The table lists the band gaps of 8 crystals of space group Amm2, which we calculate with LDA in SIESTA. The crystal structures come from an earlier relaxation with PBE. The column of mean atomic masses needs no calculation, since the formula fixes it.

| crystal | band gap (eV) | mean atomic mass (u) |
|---|---|---|
| HfTiGe2 | 0.000 | 92.90 |
| TiNb5AlRu7 | 0.000 | 89.06 |
| TiVWN3 | 0.000 | 54.11 |
| Sr2HfTiO6 | 2.681 | 49.76 |
| ZrTiSi4 | 0.000 | 41.91 |
| KYZr2O6 | 3.522 | 40.64 |
| NaYZr2O6 | 3.258 | 39.03 |
| LiYZr2O6 | 3.344 | 37.43 |

The series LiYZr2O6 3.344 eV, NaYZr2O6 3.258 eV, KYZr2O6 3.522 eV replaces one element by the next one down the group, and the band gap does not move steadily in one direction. Crystals with a higher mean atomic mass mostly have a smaller band gap. Sr2HfTiO6 and ZrTiSi4 go against this tendency. The mean atomic mass of Sr2HfTiO6 is higher (49.76 u against 41.91 u), yet its band gap is larger (2.681 eV against 0.000 eV). The 4 crystals that contain oxygen have a mean band gap of 3.201 eV, the others one of 0.000 eV. With LDA, calculated band gaps tend to fall below measured values.